**Films that contain tungsten, density of states near the Fermi level, work function and surface energy**

For 18 films that contain tungsten, density of states near the Fermi level, work function and surface energy were calculated with PBE in Quantum ESPRESSO 7.5, and the table gives the results.

<table>
<tr><th>crystal</th><th>crystal structure</th><th>film</th><th>DOS within 0.2 eV of the Fermi level (states/eV per atom)</th><th>work function (eV)</th><th>surface energy (J/m²)</th></tr>
<tr><td>WMoSi2Ge2(010)</td><td>Cmmm</td><td>16.2 Å</td><td>0.354</td><td>4.321</td><td>1.65</td></tr>
<tr><td>WSiGe(110)</td><td>Cmcm</td><td>12.1 Å</td><td>0.407</td><td>4.545</td><td>1.80</td></tr>
<tr><td>WSi2(101)</td><td>I4/mmm</td><td>9.0 Å</td><td>0.448</td><td>5.015</td><td>2.13</td></tr>
<tr><td>Hf3WO8(010)</td><td>Cmmm</td><td>10.4 Å</td><td>0.464</td><td>3.285</td><td>0.75</td></tr>
<tr><td>WGe2(100)</td><td>I4/mmm</td><td>5.0 Å</td><td>0.507</td><td>4.671</td><td>1.60</td></tr>
<tr><td>W3MoSi8(010)</td><td>Cmmm</td><td>7.9 Å</td><td>0.553</td><td>4.472</td><td>2.39</td></tr>
<tr><td>HfWN2(11-20)</td><td>P-6m2</td><td>7.4 Å</td><td>0.562</td><td>4.226</td><td>2.32</td></tr>
<tr><td>VWSi4(110)</td><td>C2/m</td><td>8.9 Å</td><td>0.603</td><td>4.931</td><td>2.22</td></tr>
<tr><td>CoWP(001)</td><td>Pnma</td><td>10.1 Å</td><td>0.649</td><td>4.349</td><td>2.41</td></tr>
<tr><td>PtW(001)</td><td>Pmma</td><td>5.0 Å</td><td>0.787</td><td>5.071</td><td>2.07</td></tr>
<tr><td>NbW(010)</td><td>Cmmm</td><td>15.9 Å</td><td>0.807</td><td>4.561</td><td>2.68</td></tr>
<tr><td>WMo6(100)</td><td>C2/m</td><td>9.0 Å</td><td>0.822</td><td>3.977</td><td>2.94</td></tr>
<tr><td>IrWO4(010)</td><td>Cmmm</td><td>6.8 Å</td><td>0.871</td><td>5.565</td><td>0.97</td></tr>
<tr><td>AgW2(11-20)</td><td>CdI2 type</td><td>4.6 Å</td><td>0.964</td><td>4.884</td><td>2.05</td></tr>
<tr><td>W3Mo2(100)</td><td>C2/m</td><td>6.5 Å</td><td>1.009</td><td>4.347</td><td>3.53</td></tr>
<tr><td>NbWMo(100)</td><td>Fmm2</td><td>8.0 Å</td><td>1.027</td><td>4.025</td><td>3.27</td></tr>
<tr><td>WMo(001)</td><td>P2_1/m</td><td>5.2 Å</td><td>1.052</td><td>4.129</td><td>2.97</td></tr>
<tr><td>TiTa2W3(100)</td><td>P2/m</td><td>11.2 Å</td><td>1.171</td><td>3.811</td><td>3.19</td></tr>
</table>

At the ends of the density of states near the Fermi level range stand WMoSi2Ge2(010), with 0.354 states/eV per atom, and TiTa2W3(100), with 1.171 states/eV per atom. As a rule, though not in every case, the crystals with a higher surface energy also have a higher density of states near the Fermi level. The tendency fails for W3MoSi8(010) and IrWO4(010): surface energy 2.39 J/m² against 0.97 J/m², density of states near the Fermi level 0.553 states/eV per atom against 0.871 states/eV per atom. The crystal with the higher surface energy, W3MoSi8(010), has the lower density of states near the Fermi level. CoWP(001) and AgW2(11-20) are also an exception: CoWP(001) has the higher surface energy (2.41 J/m² against 2.05 J/m²), yet its density of states near the Fermi level is lower (0.649 states/eV per atom against 0.964 states/eV per atom). Averaged over the 3 crystals that contain germanium, the density of states near the Fermi level is 0.423 states/eV per atom, against 0.786 states/eV per atom for the rest.